Using the unnamed code, we computed the ionisation energy, mean nearest-neighbour distance, electron affinity and band gap of 10 films that contain cadmium at the PBE level. The results are listed in the table.

| crystal | crystal structure | film | ionisation energy (eV) | mean nearest-neighbour distance (Å) | electron affinity (eV) | band gap (eV) |
|---|---|---|---|---|---|---|
| Cd2SiO4(010) | Pbam | 9.7 Å | 5.241 | 1.925 | 4.606 | 0.6 |
| V2Cd2O7(110) | C2/m | 11.1 Å | 7.222 | 1.815 | 4.585 | 2.6 |
| CdS(10-10) | wurtzite | 10.9 Å | 5.952 | 2.504 | 4.499 | 1.5 |
| Cd2Hg2SeS3(11-20) | P3m1 | 6.4 Å | 5.903 | 2.507 | 4.332 | 1.6 |
| ZnCdTeSe(11-20) | R3m | 15.3 Å | 5.415 | 2.556 | 4.281 | 1.1 |
| CdTe(10-10) | wurtzite | 8.1 Å | 5.339 | 2.791 | 3.955 | 1.4 |
| Zn2Cd2Te3Se(11-20) | R3m | 8.9 Å | 5.360 | 2.638 | 3.941 | 1.4 |
| Zn2Cd3S5(010) | Cm | 4.0 Å | 6.033 | 2.354 | 3.741 | 2.3 |
| CdPbSeS(11-20) | R3m | 10.6 Å | 5.210 | 2.595 | 3.575 | 1.6 |
| Cd5Te4Se(11-20) | R3m | 4.6 Å | 5.475 | 2.731 | 3.558 | 1.9 |

The mean nearest-neighbour distance and the electron affinity are inversely correlated: where the mean nearest-neighbour distance is larger, the electron affinity is usually smaller. This trend is not without exceptions. ZnCdTeSe(11-20) has a larger mean nearest-neighbour distance than Zn2Cd3S5(010) (2.556 Å against 2.354 Å), yet its electron affinity is larger (4.281 eV against 3.741 eV). The same kind of exception also holds for CdTe(10-10) and CdPbSeS(11-20), where the mean nearest-neighbour distance of CdTe(10-10) (2.791 Å) is larger than that of CdPbSeS(11-20) (2.595 Å), although the electron affinity of CdTe(10-10) (3.955 eV) is larger than the 3.575 eV of CdPbSeS(11-20). The largest mean nearest-neighbour distance in the table belongs to CdTe(10-10) (2.791 Å) and the smallest mean nearest-neighbour distance to V2Cd2O7(110) (1.815 Å).